For 6 crystals of space group P-6m2, I computed the density and Young's modulus with CP2K at the PBE+D3 level, and the results are collected in the following table.

```json
[
  {"crystal": "In2SeS", "density (g/cm³)": 5.0, "Young's modulus (GPa)": 38.6},
  {"crystal": "Ba2Ag2BiP", "density (g/cm³)": 6.7, "Young's modulus (GPa)": 54.6},
  {"crystal": "Ga2SeS", "density (g/cm³)": 4.4, "Young's modulus (GPa)": 57.2},
  {"crystal": "Ba2Ag2AsP", "density (g/cm³)": 6.1, "Young's modulus (GPa)": 76.1},
  {"crystal": "AlBSbN", "density (g/cm³)": 4.0, "Young's modulus (GPa)": 79.3},
  {"crystal": "AlBAsN", "density (g/cm³)": 3.3, "Young's modulus (GPa)": 107.1}
]
```

Of the crystals in the table, Ba2Ag2BiP has the highest density (6.7 g/cm³) and AlBAsN the lowest (3.3 g/cm³). A higher Young's modulus usually goes with a lower density in this table. Compared with In2SeS, Ba2Ag2BiP has a higher Young's modulus, 54.6 GPa against 38.6 GPa. Its density, however, is higher: 6.7 g/cm³ for Ba2Ag2BiP and 5.0 g/cm³ for In2SeS.